This section records the mean nearest-neighbour distance, density, band gap and formation energy calculated for 9 crystals of space group P1. All values came from PBE calculations carried out in VASP.

```
crystal       mean nearest-neighbour distance (Å)  density (g/cm³)  band gap (eV)  formation energy (eV/atom)
ScAlGaBP4                                   2.206              3.0           0.85                     -0.3938
Ga2In2Sb2AsP                                2.543              5.2           0.00                     -0.1988
KNa7B4O10                                   1.743              2.5           3.65                     -2.0842
Sc2Al3InN6                                  1.954              4.0           2.71                     -1.1816
Si8GeSnC10                                  1.906              4.0           1.33                     -0.0679
Al5GaWO12                                   1.891              5.3           3.03                     -2.5564
GaIn3Se5S                                   2.615              5.6           0.00                     -0.4476
Si5Ge7N16                                   1.770              4.4           3.04                     -0.4828
MgZn2HgSe2S2                                2.436              5.0           0.99                     -0.7245
```

Of the crystals in the table, Si8GeSnC10 had the highest formation energy, at -0.0679 eV/atom, and Al5GaWO12 the lowest, at -2.5564 eV/atom. Crystals with a larger band gap tended to have a lower formation energy. This tendency did not hold for Si8GeSnC10 and GaIn3Se5S. Although Si8GeSnC10 had the larger band gap (1.33 eV against 0.00 eV), its formation energy of -0.0679 eV/atom was higher than the -0.4476 eV/atom of GaIn3Se5S. The crystals Al5GaWO12 and Si5Ge7N16 had nearly the same band gap (3.03 eV and 3.04 eV) but clearly different values of formation energy (-2.5564 eV/atom and -0.4828 eV/atom). Not all of these crystals were necessarily accessible in practice. The calculations did not address this, and some structures were purely hypothetical.